Each row of the table is one of 14 films that contain sodium. The columns hold electron affinity, band gap and ionisation energy. These were obtained from calculations with PBE0@PBE in GPAW. The structures used here come from a prior relaxation with PBE.

```
crystal	crystal structure	film	electron affinity (eV)	band gap (eV)	ionisation energy (eV)
NaLuO2(001)	I4_1/amd	10.1 Å	0.98	5.160	6.139
Na2Bi2TeS3(010)	Cm	8.3 Å	2.69	2.937	5.631
NaSrP(10-10)	P-62m	20.0 Å	1.64	1.871	3.515
NaH(110)	rock salt	3.4 Å	0.88	4.512	5.391
NaSbO3(10-11)	R-3	13.5 Å	3.88	4.218	8.099
NaYF4(11-20)	R-3m	3.9 Å	1.10	9.406	10.510
NaHClF(11-20)	R3m	8.1 Å	1.66	7.053	8.713
NaAuO2(100)	C2/m	11.9 Å	3.87	3.360	7.229
NaCl(110)	rock salt	10.1 Å	1.37	6.293	7.668
Na2HgO2(110)	I4/mmm	9.8 Å	2.33	4.189	6.516
NaBiSeS(100)	Pmn2_1	8.4 Å	3.49	1.940	5.429
NaBiF4(11-20)	R-3m	6.2 Å	2.03	5.983	8.014
K3Na2Cl5(110)	–	11 Å, Na at the surface	1.80	5.977	7.773
Cs3Na6B3S2O7(100)	–	9 Å, S at the surface	1.15	3.617	4.769
```

Of all crystals in the table, NaYF4(11-20) has the largest band gap, with 9.406 eV. NaSrP(10-10) has the smallest, with 1.871 eV. Crystals with a higher ionisation energy mostly have a larger band gap as well. The tendency does not hold for every pair. For NaAuO2(100), the ionisation energy is higher than for NaH(110) (7.229 eV and 5.391 eV), but the band gap is smaller (3.360 eV and 4.512 eV). The 3 crystals that contain fluorine have a mean band gap of 7.481 eV. The other crystals have a mean band gap of 4.007 eV.